### Shear modulus and elastic constant C13 for a set of crystals of space group P-4m2

The table lists the shear modulus and elastic constant C13 of 15 crystals of space group P-4m2. All values were calculated with PET-MAD-S 1.6 in UPET.

<table>
<tr><th>crystal</th><th>shear modulus (GPa)</th><th>C13 (GPa)</th></tr>
<tr><td>GaInSb2</td><td>24.0</td><td>33.8</td></tr>
<tr><td>GeSn2Pb</td><td>18.3</td><td>34.7</td></tr>
<tr><td>Cd6Te5S</td><td>13.5</td><td>35.3</td></tr>
<tr><td>SiGeSn6</td><td>21.8</td><td>35.4</td></tr>
<tr><td>Ga3AlAs4</td><td>40.3</td><td>46.4</td></tr>
<tr><td>GaInN2</td><td>77.3</td><td>131.2</td></tr>
<tr><td>Pb3C</td><td>4.4</td><td>33.9</td></tr>
<tr><td>In4Sb3As</td><td>22.4</td><td>36.7</td></tr>
<tr><td>TiSiC2</td><td>81.9</td><td>142.1</td></tr>
<tr><td>GaInAs2</td><td>31.8</td><td>44.4</td></tr>
<tr><td>GaInP2</td><td>39.4</td><td>54.6</td></tr>
<tr><td>AlIn5As6</td><td>26.6</td><td>46.7</td></tr>
<tr><td>Cd4TeSeS2</td><td>16.0</td><td>44.1</td></tr>
<tr><td>AlGa3Sb4</td><td>27.5</td><td>37.2</td></tr>
<tr><td>CsZrCuN2</td><td>26.3</td><td>27.2</td></tr>
</table>

- TiSiC2 has the highest shear modulus, at 81.9 GPa, and Pb3C the lowest, at 4.4 GPa.
- The shear modulus and the elastic constant C13 tend to rise together.
- For CsZrCuN2 and Cd4TeSeS2 the order is not as expected. CsZrCuN2 has a higher shear modulus (26.3 GPa against 16.0 GPa) and a lower elastic constant C13 (27.2 GPa against 44.1 GPa).
- A second deviation occurs for GaInSb2 and Cd6Te5S. Although the shear modulus of GaInSb2 is higher (24.0 GPa against 13.5 GPa), its elastic constant C13 is lower (33.8 GPa against 35.3 GPa).